This table holds calculated Fermi velocity and net spin moment per atom for 17 crystals that contain iron. The method was PBE, run in SIESTA 5.4.2.

```
crystal           mean Fermi velocity (×10⁵ m/s)  net moment per atom (μB)
MnFeCoPd (P4mm)                            2.288                     2.096
Fe2Pd (P-3m1)                              2.555                     2.001
MnFe3 (P4/mmm)                             2.592                     1.920
MnFeNi2 (Pmmm)                             3.259                     1.915
Fe2CoPd (I4/mmm)                           3.224                     1.888
LiMnFeNi (Pmmm)                            3.092                     1.773
FeNi (C2/m)                                2.785                     1.655
FeNi (P4/nmm)                              3.107                     1.603
FeCoNi2 (P-3m1)                            2.913                     1.410
FeCoPd2 (Pmmm)                             2.691                     1.409
FeNi2Ir (P-3m1)                            2.563                     1.175
FeNiPdPt (P2/m)                            2.814                     1.144
FeNi2Pt (P-3m1)                            2.886                     1.104
LiFeNiPt (Pmmm)                            3.400                     1.015
AlFeNi2 (P4/mmm)                           3.182                     0.870
Fe2BiP (P-6m2)                             2.080                     0.602
FeCoB2 (Amm2)                              2.056                     0.225
```

The net spin moment per atom ranges from 0.225 μB for FeCoB2 to 2.096 μB for MnFeCoPd. The table shows no clear relation between the net spin moment per atom and the Fermi velocity.

The mean net spin moment per atom is 1.926 μB for the 4 crystals that contain manganese. It is 1.239 μB for the remaining ones. With 1.920 μB and 1.915 μB, the net spin moment per atom of MnFe3 and MnFeNi2 is nearly the same. The Fermi velocity of MnFe3 is 2.592 ×10⁵ m/s, that of MnFeNi2 is 3.259 ×10⁵ m/s.